**Band gaps for a set of crystals that contain tellurium**

This table gives calculated band gaps for 9 crystals that contain tellurium. The method is HSE06, and the calculations were done in the unnamed plane-wave code. Before these calculations, the structures had been relaxed with rVV10. No calculation lies behind the mean atomic mass. It follows directly from the formula.

| crystal | mean atomic mass (u) | band gap (eV) |
|---|---|---|
| Pb2TeSe (Pmc2_1) | 155.24 | 0.803 |
| WMo3Te8 (P-6m2) | 124.37 | 1.128 |
| Re4Te5S3 (P3m1) | 123.25 | 0.000 |
| Sc2SnTe4 (R-3m) | 102.72 | 0.824 |
| PtMoTe2S2 (P3m1) | 101.73 | 0.000 |
| GeTe (R3m) | 100.11 | 0.940 |
| Ge7SnTe4 (Cm) | 94.79 | 0.000 |
| Sn2TeSe2S (P3m1) | 92.50 | 0.000 |
| Ge2TeSe (Pmc2_1) | 87.96 | 0.884 |

Splitting the table helps here. The 3 crystals that contain sulfur have a mean band gap of 0.000 eV, the others one of 0.763 eV. No clear trend links the mean atomic masses to the band gaps in these data.